Below are volume per atom, band gap and effective electron mass of 14 crystals of three elements. None of the values is measured. They were computed in VASP with r2SCAN-L. The formula determines the mean atomic mass. No calculation was involved.

```
crystal,volume per atom (Å³),band gap (eV),electron mass (mₑ),mean atomic mass (u)
Zn3TeS2 (P3m1),22.5,0.585,0.161,64.64
MgHgS2 (I-42d),24.3,1.502,0.212,72.25
In2Ge2O7 (C2/m),13.1,2.236,0.253,44.26
BaSbH (R3m),30.3,0.591,0.408,86.70
YGaN2 (R-3m),12.0,1.804,0.446,46.66
SbNO (I2_12_12_1),19.6,1.203,0.458,50.59
BaPH (R3m),24.4,0.990,0.461,56.44
SiSn3O8 (P3),21.4,2.499,0.499,42.68
CsYSe2 (R-3m),32.3,2.068,0.503,94.94
Li3BiO4 (I-42m),11.8,1.488,0.517,36.72
SnSiO4 (P6_3),18.9,3.280,0.595,35.13
Li3PO4 (I-42m),9.5,6.431,0.622,14.47
CaSiF6 (Fm-3m),15.2,7.796,0.642,22.77
Si3SnO8 (P3),17.3,3.674,0.778,27.58
```

The band gap and the effective electron mass tend to rise together. Crystals with a larger band gap mostly have a larger effective electron mass. In2Ge2O7 and BaPH form an exception. In2Ge2O7 has a larger band gap (2.236 eV against 0.990 eV). Its effective electron mass is smaller all the same (0.253 mₑ against 0.461 mₑ).

Another departure involves MgHgS2 and BaSbH. With 1.502 eV, MgHgS2 exceeds the 0.591 eV of BaSbH in band gap. The effective electron mass of MgHgS2 still does not follow. At 0.212 mₑ, it is smaller than the 0.408 mₑ of BaSbH. The 4 crystals that contain silicon have a mean effective electron mass of 0.629 mₑ. The others average 0.404 mₑ.